This table covers 9 crystals of space group P-6 and gives density of states near the Fermi level and density for each. The values come from r2SCAN calculations run in VASP.

| crystal | DOS within 0.2 eV of the Fermi level (states/eV per atom) | density (g/cm³) |
|---|---|---|
| TiPt6Si2 | 0.21 | 15.7 |
| AlPd6BBi | 0.29 | 10.9 |
| TlPd6BBi | 0.34 | 12.1 |
| Ta2NbP3 | 0.38 | 8.5 |
| Hf6FeTeS | 0.60 | 12.6 |
| Ti3Co3SiGe2 | 0.70 | 6.9 |
| Ba2CuTe3 | 0.96 | 4.1 |
| Ba2CuSe3 | 1.00 | 4.0 |
| Ba2CuS3 | 1.02 | 3.5 |

- TiPt6Si2 has the highest density in the table, 15.7 g/cm³. Ba2CuS3 has the lowest density, 3.5 g/cm³.
- Crystals with a higher density of states near the Fermi level tend to have a lower density.
- One exception is Hf6FeTeS. Its density of states near the Fermi level is higher than that of AlPd6BBi, 0.60 states/eV per atom against 0.29 states/eV per atom. Yet its density is higher, 12.6 g/cm³ against 10.9 g/cm³.
- Down one group of the periodic table: Ba2CuS3 3.5 g/cm³, Ba2CuSe3 4.0 g/cm³, Ba2CuTe3 4.1 g/cm³. The density rises at each step.